### Volume per atom and formation energy across a set of crystals that contain nitrogen

For 12 crystals that contain nitrogen I calculated the volume per atom and formation energy with MS0, using VASP 6.6.1. The results are in the table. The mean atomic mass was not a result of the calculations but followed from the formula.

```
crystal	structure	volume per atom (Å³)	formation energy (eV/atom)	mean atomic mass (u)
CN	Pnnm	6.14	0.3361	13
TaWN2	P-6	11.12	-0.5523	98
Si2N2O	Cmc2_1	11.90	-1.7345	20
BaTaNO2	P4mm	14.44	-2.4710	73
SiCN2	Pmn2_1	8.93	-0.0261	17
TaMoN2	P-6	11.08	-0.6703	76
SiN	Pnnm	12.46	-0.9088	21
HfGeN2O	I4mm	15.14	-1.2496	59
Ti4CN3	Cmmm	9.69	-1.6170	31
Ti2N2O	Cmc2_1	16.48	-1.9459	28
Zr4CN3	Cmmm	12.29	-1.6285	52
CaTaNO2	P4mm	13.59	-2.4440	53
```

Crystals with a higher formation energy mostly had a smaller volume per atom. This did not hold for HfGeN2O compared with Si2N2O. With a higher formation energy of -1.2496 eV/atom against -1.7345 eV/atom, HfGeN2O still had a larger volume per atom, 15.14 Å³ against 11.90 Å³.

I split the table into the 5 crystals that contain oxygen and the remainder. The mean formation energy was -1.9690 eV/atom for the first group and -0.7238 eV/atom for the second. CN had the highest formation energy in the table (0.3361 eV/atom), and BaTaNO2 had the lowest formation energy (-2.4710 eV/atom).